Computed mean nearest-neighbour distance, density and shear modulus for selected crystals of three elements

The table below listed the mean nearest-neighbour distance, density and shear modulus of 17 crystals of three elements, all calculated with PBE in the unnamed code.

| crystal | structure | mean nearest-neighbour distance (Å) | density (g/cm³) | shear modulus (GPa) |
|---|---|---|---|---|
| TiWC2 | P4/mmm | 2.16 | 10.367 | 219 |
| TaCrC2 | P4/mmm | 2.17 | 10.341 | 181 |
| Mn6PtIr | P-6m2 | 2.43 | 12.596 | 157 |
| NbVW2 | P2/m | 2.72 | 13.357 | 77 |
| Ga2CO | P3m1 | 1.99 | 5.432 | 58 |
| Sc3InB | Pm-3m | 2.54 | 4.197 | 55 |
| ZnGeO3 | C2/m | 1.87 | 5.639 | 51 |
| CoCO3 | R-3c | 1.46 | 4.138 | 50 |
| Si2Ge3Sn | Cmc2_1 | 2.46 | 4.494 | 45 |
| Si2Ge3Sn | I-4m2 | 2.48 | 4.462 | 45 |
| ScAuSn | half-Heusler | 2.82 | 8.671 | 44 |
| LiMgP | P-62m | 2.56 | 2.165 | 43 |
| GaIn3S6 | R3 | 2.53 | 4.615 | 23 |
| Al4P2S3 | P-6m2 | 2.41 | 2.576 | 21 |
| Li2MgAg | P4/mmm | 2.90 | 3.377 | 15 |
| K3IBr2 | P-3m1 | 3.41 | 2.766 | 7 |
| KAlF4 | I-4m2 | 1.89 | 2.343 | 5 |

The table showed a tendency for the shear modulus to be higher in crystals whose density was higher. This did not hold for ScAuSn and Sc3InB. Although the density was higher for ScAuSn (8.671 g/cm³) than for Sc3InB (4.197 g/cm³), the shear modulus of ScAuSn (44 GPa) was lower than that of Sc3InB (55 GPa). Another departure appeared when GaIn3S6 was compared with CoCO3. Although GaIn3S6 had a higher density (4.615 g/cm³ versus 4.138 g/cm³), the shear modulus we obtained for it, 23 GPa, was lower than that of CoCO3, which was 50 GPa. The 4 crystals that contain carbon had a mean shear modulus of 127 GPa, against 45 GPa for the rest. The shear modulus was highest for TiWC2 and lowest for KAlF4, with values of 219 GPa and 5 GPa.